This table collects calculated band gaps for 10 crystals that contain sodium. The method throughout is HSE06@PBE, and the program is GPAW. Before these calculations, the structures had been relaxed with another method, PBE. The mean atomic mass is given from the formula of each crystal. No calculation of the structure enters it.

\begin{tabular}{lrrr}
\hline
crystal & structure & band gap (eV) & mean atomic mass (u) \\
\hline
NaCNO & R3m & 5.8 & 16.3 \\
RbNa3F4 & Imma & 6.8 & 28.8 \\
Na6IClO2 & P4/mmm & 3.5 & 33.2 \\
NaYO2 & R-3m & 5.9 & 36.0 \\
Na2LiBr2Cl & P3m1 & 5.4 & 41.4 \\
NaTaO3 & R-3 & 6.5 & 50.4 \\
BaNaZrBiO6 & P4/nmm & 2.8 & 55.7 \\
Na2Te & antifluorite & 2.7 & 57.9 \\
Na2LaLuS4 & C2/m & 3.4 & 61.0 \\
Na5AuSb2 & R-3m & 0.8 & 69.4 \\
\hline
\end{tabular}

The band gap ranges from 0.8 eV for Na5AuSb2 to 6.8 eV for RbNa3F4. Broadly, the mean atomic mass moves against the band gap: a larger band gap mostly goes with a lower mean atomic mass. One exception is NaTaO3. Its band gap is larger than that of Na6IClO2 (6.5 eV against 3.5 eV), yet its mean atomic mass is higher (50.4 u against 33.2 u).

Not all crystals in this list are known to be makeable, and calculations like these cannot settle that. Some exist only on paper.